Mean nearest-neighbour distance and formation energy of crystals that contain lithium

Listed here are 9 crystals that contain lithium together with their mean nearest-neighbour distance and formation energy. The calculations used N12 as implemented in VASP. Unlike the other columns, the mean atomic mass needs no calculation beyond the formula.

| crystal | mean nearest-neighbour distance (Å) | formation energy (eV/atom) | mean atomic mass (u) |
|---|---|---|---|
| Ba2LiRuO6 (Fm-3m) | 2.0941 | −1.846 | 48 |
| LiCu2SbS4 (I-42m) | 2.3143 | −0.395 | 48 |
| LiGa2AgSe4 (I-4) | 2.4555 | −0.632 | 71 |
| LiGaSe2 (I-42d) | 2.4385 | −0.847 | 59 |
| LiIn3P2Te2 (P-4m2) | 2.6107 | −0.333 | 84 |
| Li2O (rutile) | 1.8819 | −1.690 | 10 |
| Sr2LiRuO6 (I4/m) | 2.0273 | −1.810 | 38 |
| LiAlCd2Se4 (I-42m) | 2.4693 | −0.737 | 72 |
| Ca2LiRuO6 (I4/m) | 1.9834 | −1.787 | 28 |

On the whole, mean nearest-neighbour distance follows formation energy: where the formation energy is higher, the mean nearest-neighbour distance tends to be larger. Compare Li2O with Ba2LiRuO6. Li2O has the higher formation energy, −1.690 eV/atom against −1.846 eV/atom, and still its mean nearest-neighbour distance of 1.8819 Å is smaller than the 2.0941 Å of Ba2LiRuO6.

The tendency also fails for LiCu2SbS4 and LiAlCd2Se4. Although LiCu2SbS4 has the higher formation energy of the two (−0.395 eV/atom versus −0.737 eV/atom), its mean nearest-neighbour distance is smaller: 2.3143 Å against 2.4693 Å. Of all entries, LiIn3P2Te2 has the highest formation energy (−0.333 eV/atom) and Ba2LiRuO6 the lowest (−1.846 eV/atom). Split by whether they contain oxygen, the crystals differ in mean formation energy: −1.783 eV/atom for those 4, −0.589 eV/atom for the others.